Here we summarize PBEsol calculations in GPAW 26.7.0 of the surface energy, mean nearest-neighbour distance, band gap and electron affinity for 9 films that contain selenium.

```json
[
  {"crystal": "CdPbTeSe(11-20)", "crystal structure": "P3m1", "film": "4.6 Å", "surface energy (J/m²)": 0.179, "mean nearest-neighbour distance (Å)": 2.68, "band gap (eV)": 1.92, "electron affinity (eV)": 3.3},
  {"crystal": "ScCuSe2(110)", "crystal structure": "I-42d", "film": "8.0 Å", "surface energy (J/m²)": 0.255, "mean nearest-neighbour distance (Å)": 2.40, "band gap (eV)": 0.86, "electron affinity (eV)": 5.0},
  {"crystal": "SnPbTeSe(11-20)", "crystal structure": "R3m", "film": "4.4 Å", "surface energy (J/m²)": 0.256, "mean nearest-neighbour distance (Å)": 2.80, "band gap (eV)": 1.05, "electron affinity (eV)": 3.6},
  {"crystal": "Cd2HgSe2S(100)", "crystal structure": "Imm2", "film": "4.3 Å", "surface energy (J/m²)": 0.267, "mean nearest-neighbour distance (Å)": 2.51, "band gap (eV)": 1.54, "electron affinity (eV)": 4.1},
  {"crystal": "NaInSe2(11-20)", "crystal structure": "R-3m", "film": "7.9 Å", "surface energy (J/m²)": 0.332, "mean nearest-neighbour distance (Å)": 2.68, "band gap (eV)": 1.82, "electron affinity (eV)": 3.6},
  {"crystal": "Li2Se(111)", "crystal structure": "antifluorite", "film": "3.4 Å", "surface energy (J/m²)": 0.355, "mean nearest-neighbour distance (Å)": 2.55, "band gap (eV)": 3.14, "electron affinity (eV)": 1.6},
  {"crystal": "Ge3TeSeS(010)", "crystal structure": "Cm", "film": "9.9 Å", "surface energy (J/m²)": 0.378, "mean nearest-neighbour distance (Å)": 2.52, "band gap (eV)": 0.58, "electron affinity (eV)": 4.2},
  {"crystal": "Ge2SeS(010)", "crystal structure": "Cm", "film": "9.6 Å", "surface energy (J/m²)": 0.382, "mean nearest-neighbour distance (Å)": 2.45, "band gap (eV)": 0.55, "electron affinity (eV)": 4.2},
  {"crystal": "SrSe(110)", "crystal structure": "rock salt", "film": "19.7 Å", "surface energy (J/m²)": 0.795, "mean nearest-neighbour distance (Å)": 3.05, "band gap (eV)": 1.72, "electron affinity (eV)": 2.4}
]
```

The band gap is largest for Li2Se(111), with 3.14 eV, and smallest for Ge2SeS(010), with 0.55 eV. On the whole, a larger electron affinity goes with a smaller band gap, but not in every case. The trend does not hold for ScCuSe2(110) and Ge2SeS(010). With 5.0 eV against 4.2 eV, ScCuSe2(110) has the larger electron affinity, and still its band gap, at 0.86 eV, is larger than that of Ge2SeS(010), at 0.55 eV.